The elastic constant C44, maximum zone-centre phonon frequency without LO shift and elastic constant C12 of crystals of two elements from calculation

For each of 11 crystals of two elements, we calculated the elastic constant C44, maximum zone-centre phonon frequency without LO shift and elastic constant C12 with SevenNet-0, using SevenNet 0.13.0, and the results are collected in the table below.

| crystal | C44 (GPa) | max. phonon at Γ, no LO shift (cm⁻¹) | C12 (GPa) |
|---|---|---|---|
| TaB2 (P6_3/mmc) | 94.5 | 826.3 | 181 |
| TiB2 (P6/mmm) | 151.0 | 788.2 | 210 |
| Ga2O3 (R-3c) | 61.2 | 650.5 | 171 |
| V2C (Fd-3m) | 89.0 | 607.3 | 174 |
| V4N (Pm-3m) | 48.5 | 528.7 | 267 |
| MnAl3 (Cu3Au type) | 34.4 | 333.0 | 81 |
| Co2Au (I4/mmm) | 59.0 | 249.4 | 76 |
| CoRh2 (fluorite) | 14.7 | 229.3 | 125 |
| NiAg (P4/mmm) | 50.2 | 214.2 | 54 |
| FeRh (CsCl type) | 76.4 | 180.1 | 218 |
| ZrV2 (cubic Laves) | 1.2 | 148.9 | 135 |

The elastic constant C44 ranges from 1.2 GPa for ZrV2 up to 151.0 GPa for TiB2. As a rule, though not without exceptions, the crystals whose maximum zone-centre phonon frequency without LO shift is higher also have a higher elastic constant C44. V4N and FeRh are an example that does not fit. Although the maximum zone-centre phonon frequency without LO shift of V4N is higher (528.7 cm⁻¹, versus 180.1 cm⁻¹ for FeRh), its elastic constant C44 is lower (48.5 GPa, versus 76.4 GPa).